**Table of longitudinal speed of sound and mean nearest-neighbour distance for crystals of two elements**

The table below lists the longitudinal speed of sound and mean nearest-neighbour distance of 13 crystals of two elements. All values were calculated with PET-MAD-S 1.6 in UPET 0.3.1.

```
crystal,structure,longitudinal speed of sound (km/s),mean nearest-neighbour distance (Å)
AlN,zinc blende,10.631,1.89
TaC,zinc blende,5.375,2.09
Nb2C,CdI2 type,6.035,2.20
YH2,fluorite,5.607,2.26
ZnS,zinc blende,5.407,2.33
InC,rock salt,5.374,2.39
Ge5Pb3,R3m,2.746,2.63
AuPt3,Cu3Au type,3.517,2.82
Ta3W,Fm-3m,3.558,2.83
MgTe,P6_422,3.876,2.84
Au3Pb,Pmmn,2.323,2.86
TaNb,P4/mmm,3.441,2.87
Mg5Cd,P-62m,4.804,3.11
```

AlN has the highest longitudinal speed of sound in the table (10.631 km/s), and Au3Pb the lowest (2.323 km/s). Crystals with a higher longitudinal speed of sound mostly have a smaller mean nearest-neighbour distance, though this is a tendency and not a strict rule. Compare Mg5Cd with Ge5Pb3. Although Mg5Cd has the higher longitudinal speed of sound (4.804 km/s versus 2.746 km/s), its mean nearest-neighbour distance of 3.11 Å is larger than the 2.63 Å of Ge5Pb3.